What follows is a table of 19 crystals of two elements together with their volume per atom and density. The values are not measured but calculated, using PBE as implemented in the unnamed plane-wave code. Of the quantities in the table, only the mean atomic mass is not a calculated result, being given by the formula of each crystal.

| crystal | structure | volume per atom (Å³) | density (g/cm³) | mean atomic mass (u) |
|---|---|---|---|---|
| WGe | rock salt | 17.13 | 12.4 | 128.24 |
| MgO | P-1 | 11.38 | 2.9 | 20.15 |
| Mg3H8 | P-6m2 | 10.46 | 1.2 | 7.36 |
| SbSe2 | F-43m | 26.80 | 5.8 | 93.23 |
| CsTa3 | Cu3Au type | 21.38 | 13.1 | 168.94 |
| Y3Se2 | R-3m | 26.65 | 5.3 | 84.93 |
| TaAs3 | I4_1/amd | 24.28 | 6.9 | 101.43 |
| CsMn | CsCl type | 47.70 | 3.3 | 93.92 |
| Ti2Ga3 | P6/mmm | 25.66 | 3.9 | 60.98 |
| Ta3F | P6_3/mmc | 17.09 | 13.6 | 140.46 |
| ScRu3 | I4/mmm | 15.15 | 9.5 | 87.04 |
| Sn3Cl | P6_3/mmc | 27.08 | 6.0 | 97.89 |
| Ca3Ge | P4/mmm | 32.83 | 2.4 | 48.22 |
| InAs | CsCl type | 22.91 | 6.9 | 94.87 |
| Si6Ge | Cmmm | 16.45 | 3.5 | 34.45 |
| Ti3W2 | P6_3/mmc | 16.72 | 10.2 | 102.26 |
| Cu3O2 | R-3m | 13.36 | 5.5 | 44.53 |
| Ta2C | CdI2 type | 13.97 | 14.8 | 124.64 |
| AlO | Pm-3m | 10.31 | 3.5 | 21.49 |

A tendency can be seen between the two properties, in that a higher mean atomic mass usually comes with a higher density. A departure from this tendency is seen for CsMn and Cu3O2. Of the two, CsMn has the higher mean atomic mass, 93.92 u compared with 44.53 u, whereas its density, 3.3 g/cm³, is lower than the 5.5 g/cm³ of Cu3O2. The comparison between CsMn and Cu3O2 shows that heavier atoms do not by themselves mean a higher density. Each atom in CsMn occupies 47.70 Å³, in Cu3O2 only 13.36 Å³, and since density is mean atomic mass divided by volume per atom, this larger volume makes CsMn the less dense of the two. Of the crystals listed, Ta2C has the highest density, 14.8 g/cm³, and Mg3H8 the lowest, at 1.2 g/cm³. Volumes calculated with PBE tend to be slightly larger than measured, so the resulting densities are slightly too low.